**Calculated birefringence and minimum optical phonon frequency for crystals that contain aluminium**

We ran PBE calculations in VASP for 7 crystals that contain aluminium. The table gives the resulting birefringence and minimum optical phonon frequency for each of them.

| crystal | birefringence, extraordinary less ordinary index | min. optical phonon at Γ (cm⁻¹) |
|---|---|---|
| ScAl3N4 (P-43m) | 0.00 | 268.3 |
| Al3InN4 (P-43m) | 0.00 | 192.5 |
| Al2InN3 (P-3m1) | 0.11 | 148.4 |
| MgAlGaO4 (R3m) | 0.01 | 127.6 |
| LuAlO3 (R3c) | −0.04 | 116.9 |
| Al4SbAs3 (P-43m) | 0.00 | 82.7 |
| AlF3 (R-3c) | 0.00 | 69.4 |

There is no clear connection between the birefringence and the minimum optical phonon frequency of these crystals. Among the entries, 3 crystals contain nitrogen. Their minimum optical phonon frequency averages 203.1 cm⁻¹, and that of the other crystals 99.2 cm⁻¹.